**Formation energy, volume per atom and minimum optical phonon frequency in crystals of space group P3m1 that contain sulfur**

The table lists the formation energy, volume per atom and minimum optical phonon frequency of 10 crystals of space group P3m1 that contain sulfur. All values were calculated with PBE in the unnamed code.

\begin{tabular}{lrrr}
\hline
crystal & formation energy (eV/atom) & volume per atom (Å³) & min. optical phonon at Γ (cm⁻¹) \\
\hline
Ca2CdHgS4 & -1.1363 & 28.86 & 17.7 \\
Mg2Zn2SeS3 & -1.0543 & 22.49 & 45.4 \\
Zn3Cd3Se5S & -0.6554 & 25.97 & 24.1 \\
Cd4SeS3 & -0.6462 & 26.92 & 30.8 \\
Cd6TeSe4S & -0.5893 & 30.14 & 19.1 \\
Cd4Hg2TeS5 & -0.4561 & 27.81 & 15.6 \\
Zn2Hg2SeS3 & -0.4284 & 24.20 & 23.3 \\
Cd2Hg2SeS3 & -0.3955 & 27.39 & 23.1 \\
Hg6TeSe4S & -0.1779 & 31.04 & 15.2 \\
Hg3SeS2 & -0.1657 & 28.12 & 16.6 \\
\hline
\end{tabular}

The minimum optical phonon frequency and the volume per atom tend to move in opposite directions. A higher minimum optical phonon frequency usually goes with a smaller volume per atom. Cd6TeSe4S and Cd4Hg2TeS5 break the pattern. The minimum optical phonon frequency is 19.1 cm⁻¹ for Cd6TeSe4S and 15.6 cm⁻¹ for Cd4Hg2TeS5. The volume per atom is 30.14 Å³ for Cd6TeSe4S and 27.81 Å³ for Cd4Hg2TeS5, so that of Cd6TeSe4S is larger. A mean volume per atom of 24.22 Å³ holds for the 3 crystals that contain zinc. The other crystals have a mean volume per atom of 28.61 Å³. In this table, the volume per atom of Hg6TeSe4S is the largest, at 31.04 Å³. That of Mg2Zn2SeS3 is the smallest, at 22.49 Å³. Calculations of this kind cannot tell whether each crystal can be made. Some of them are known only on paper.